Here are 11 crystals of space group P-3m1 with their elastic constant C12 and shear modulus. Every value comes from a PET-OMat-S calculation in UPET 0.3.1.

```json
[
  {"crystal": "TaRuN2", "C12 (GPa)": 201, "shear modulus (GPa)": 98.7},
  {"crystal": "Sc2GaN3", "C12 (GPa)": 129, "shear modulus (GPa)": 89.8},
  {"crystal": "BaSrIn4As4", "C12 (GPa)": 22, "shear modulus (GPa)": 27.2},
  {"crystal": "Zr2VN3", "C12 (GPa)": 145, "shear modulus (GPa)": 125.2},
  {"crystal": "BaMg2Bi2", "C12 (GPa)": 20, "shear modulus (GPa)": 18.7},
  {"crystal": "Ba3Mn4PbO12", "C12 (GPa)": 71, "shear modulus (GPa)": 64.8},
  {"crystal": "NbMo5N6", "C12 (GPa)": 203, "shear modulus (GPa)": 206.9},
  {"crystal": "MnPtTe2", "C12 (GPa)": 76, "shear modulus (GPa)": 14.2},
  {"crystal": "MnCo2RuSi2", "C12 (GPa)": 153, "shear modulus (GPa)": 95.0},
  {"crystal": "K4PdPtC4", "C12 (GPa)": 16, "shear modulus (GPa)": 16.4},
  {"crystal": "Zr3HfAl4N8", "C12 (GPa)": 102, "shear modulus (GPa)": 149.7}
]
```

Crystals with a higher shear modulus tend to have a higher elastic constant C12 as well, though not in every case. Compare Zr3HfAl4N8 and MnCo2RuSi2. The shear modulus of Zr3HfAl4N8 is higher (149.7 GPa against 95.0 GPa), but its elastic constant C12 is lower (102 GPa against 153 GPa). NbMo5N6 has the highest elastic constant C12 in the table, 203 GPa, while K4PdPtC4 has the lowest, 16 GPa.